**Calculated ionisation energy, minimum direct gap and electron affinity of films with (110) faces**

Using GPAW 26.7.0 at the PBEsol level, we obtain the ionisation energy, minimum direct gap and electron affinity of 7 films with (110) faces, listed in the table.

```
crystal            crystal structure                     film  ionisation energy (eV)  minimum direct gap (eV)  electron affinity (eV)
C(110)                       diamond         15.1 Å, H-capped                     3.0                     2.02                   0.949
ScN(110)                           –  10 Å, Sc at the surface                     3.4                     0.72                   3.043
CuCl(110)                zinc blende                    3.8 Å                     4.7                     1.45                   3.286
Cs3I2Br(110)                  P4/mmm                    9.4 Å                     5.0                     3.54                   1.487
TlBr(110)                  rock salt                    9.3 Å                     5.4                     2.65                   2.795
Hf3Sn3Te2S10(110)                  –   8 Å, Te at the surface                     5.6                     0.31                   5.306
LiAlH4(110)                    P-43m                   14.2 Å                     6.7                     3.75                   3.453
```

The largest value of the ionisation energy belongs to LiAlH4(110) (6.7 eV) and the smallest to C(110) (3.0 eV). The electron affinity and the ionisation energy tend to move together: where the electron affinity is larger, the ionisation energy is usually higher too. ScN(110) departs from this tendency. Its electron affinity is larger than that of Cs3I2Br(110) (3.043 eV against 1.487 eV), but its ionisation energy is lower (3.4 eV against 5.0 eV). A further exception appears for CuCl(110) and TlBr(110). Although CuCl(110) has the larger electron affinity, with 3.286 eV against 2.795 eV for TlBr(110), the calculation gives CuCl(110) an ionisation energy of 4.7 eV, which is lower than the 5.4 eV of TlBr(110).